### Table of density of states near the Fermi level and Fermi velocity for crystals with the bcc structure

The table lists the density of states near the Fermi level and Fermi velocity of 12 crystals with the bcc structure, calculated with LDA in FLEUR. The geometries used here come from an earlier relaxation with PBEsol.

```json
[
  {"crystal": "Ag", "DOS within 0.2 eV of the Fermi level (states/eV per atom)": 0.279, "mean Fermi velocity (×10⁵ m/s)": 13.729},
  {"crystal": "Au", "DOS within 0.2 eV of the Fermi level (states/eV per atom)": 0.282, "mean Fermi velocity (×10⁵ m/s)": 14.017},
  {"crystal": "W", "DOS within 0.2 eV of the Fermi level (states/eV per atom)": 0.479, "mean Fermi velocity (×10⁵ m/s)": 8.294},
  {"crystal": "Sb", "DOS within 0.2 eV of the Fermi level (states/eV per atom)": 0.606, "mean Fermi velocity (×10⁵ m/s)": 14.503},
  {"crystal": "K", "DOS within 0.2 eV of the Fermi level (states/eV per atom)": 0.744, "mean Fermi velocity (×10⁵ m/s)": 8.216},
  {"crystal": "Re", "DOS within 0.2 eV of the Fermi level (states/eV per atom)": 1.007, "mean Fermi velocity (×10⁵ m/s)": 7.612},
  {"crystal": "Fe", "DOS within 0.2 eV of the Fermi level (states/eV per atom)": 1.016, "mean Fermi velocity (×10⁵ m/s)": 4.110},
  {"crystal": "Ta", "DOS within 0.2 eV of the Fermi level (states/eV per atom)": 1.326, "mean Fermi velocity (×10⁵ m/s)": 6.106},
  {"crystal": "Nb", "DOS within 0.2 eV of the Fermi level (states/eV per atom)": 1.472, "mean Fermi velocity (×10⁵ m/s)": 5.762},
  {"crystal": "Co", "DOS within 0.2 eV of the Fermi level (states/eV per atom)": 1.595, "mean Fermi velocity (×10⁵ m/s)": 2.902},
  {"crystal": "Ca", "DOS within 0.2 eV of the Fermi level (states/eV per atom)": 1.698, "mean Fermi velocity (×10⁵ m/s)": 2.778},
  {"crystal": "La", "DOS within 0.2 eV of the Fermi level (states/eV per atom)": 2.813, "mean Fermi velocity (×10⁵ m/s)": 3.120}
]
```

La shows the highest density of states near the Fermi level in the table (2.813 states/eV per atom), while Ag shows the lowest density of states near the Fermi level (0.279 states/eV per atom). On the whole, the Fermi velocity falls as the density of states near the Fermi level rises, though the trend admits exceptions. One departure from the trend concerns Sb and Ag. The density of states near the Fermi level is 0.606 states/eV per atom for Sb and 0.279 states/eV per atom for Ag, while the Fermi velocity is 14.503 ×10⁵ m/s and 13.729 ×10⁵ m/s respectively, so the Fermi velocity of Sb is higher.